Point defects in crystals that contain oxygen: distance to the site's neighbours, change in volume per atom and density of states near the Fermi level

Please find below the distance to the site's neighbours, change in volume per atom and density of states near the Fermi level of 12 point defects in crystals that contain oxygen, which I calculated with PBEsol in Quantum ESPRESSO.

| crystal | crystal structure | defect | mean distance to neighbours (Å) | change in volume (%) | DOS within 0.4 eV of the Fermi level (states/eV per atom) |
|---|---|---|---|---|---|
| Ba2NbFeO6 | P4/mmm | 25% La | 2.8277 | -0.799 | 0.25 |
| Sr2TiNbO6 | I4/m | Sc-doped, cell of 30 atoms | 2.6854 | -1.841 | 0.31 |
| Ba2LiOsO6 | Fm-3m | 16.7% S | 2.3063 | 13.259 | 0.54 |
| Hf2CO | R-3m | 25% N | 2.2251 | -1.042 | 0.27 |
| RuO2 | rutile | 6.25% F | 2.0791 | 0.932 | 0.62 |
| NiO | rock salt | 25% Al | 2.0540 | 0.830 | 0.69 |
| LiInO | P4/mmm | 25% Mg, −1.5% biaxial strain in the (001) plane | 2.0412 | 4.643 | 0.15 |
| TiNbPb2O6 | Pmm2 | 8.33% N | 2.0273 | 2.604 | 0.16 |
| BaTi2As2O | P4/mmm | N-doped, cell of 24 atoms | 1.9830 | -0.397 | 0.59 |
| ReO3 | ReO3 type | 25% Ta | 1.9478 | 2.926 | 0.19 |
| CuO | zinc blende | 6.25% N | 1.8221 | -0.511 | 1.00 |
| SrRuO3 | Imma | 16.7% N | 1.7819 | -0.458 | 0.35 |

- I see no clear relation between the density of states near the Fermi level and the change in volume per atom in this table.
- Of the crystals in the table, CuO with 6.25% N has the highest density of states near the Fermi level, at 1.00 states/eV per atom, and LiInO with 25% Mg has the lowest density of states near the Fermi level, at 0.15 states/eV per atom.
- The 3 crystals that contain niobium have a mean density of states near the Fermi level of 0.24 states/eV per atom, the others one of 0.49 states/eV per atom.